# Films with (110) faces: work function, density of states near the Fermi level and net spin moment per atom

The values of work function, density of states near the Fermi level and net spin moment per atom in the table come from LDA calculations in SIESTA 5.4.2 on 16 films with (110) faces. The crystal structures stem from an earlier PBEsol relaxation.

```
crystal,crystal structure,film,work function (eV),DOS within 0.2 eV of the Fermi level (states/eV per atom),net moment per atom (μB)
MnNiSb(110),half-Heusler,6.2 Å,4.43,0.43,1.31
FeCo2Ge(110),Heusler,8.0 Å,4.86,0.68,1.21
Al13Co6Ni3Pt2Ir6(110),–,"8 Å, Pt at the surface",4.85,0.72,0.11
FeCo(110),CsCl type,11.9 Å,4.88,0.73,2.20
AlCo2Cu2(110),Imm2,8.3 Å,4.93,0.80,0.52
Mn2ZnAl(110),P4/mmm,7.7 Å,4.24,0.88,1.29
FeNi(110),P4/mmm,10.5 Å,4.55,0.90,1.66
MnFeNi2(110),Pmmm,4.0 Å,4.64,1.00,1.92
MnAlCo2(110),–,"10 Å, Al at the surface",4.84,1.01,0.99
NiCu3Ru(110),I4mm,7.1 Å,4.96,1.17,0.19
Fe2CoNi(110),Pmmm,6.1 Å,4.98,1.19,1.88
MnCoNiPt(110),Pmm2,8.5 Å,5.03,1.29,1.51
FeCo2Ni(110),P4/mmm,6.9 Å,4.69,1.32,1.67
Co2NiMo2(110),I4/mmm,3.7 Å,4.44,1.41,0.66
CoNi2Pt3(110),P4/mmm,7.5 Å,5.45,1.46,0.68
Ni(110),fcc,7.3 Å,4.37,1.88,0.67
```

Of all entries, Ni(110) has the highest density of states near the Fermi level, at 1.88 states/eV per atom, and MnNiSb(110) has the lowest, at 0.43 states/eV per atom. The density of states near the Fermi level does not follow the work function in any clear way here.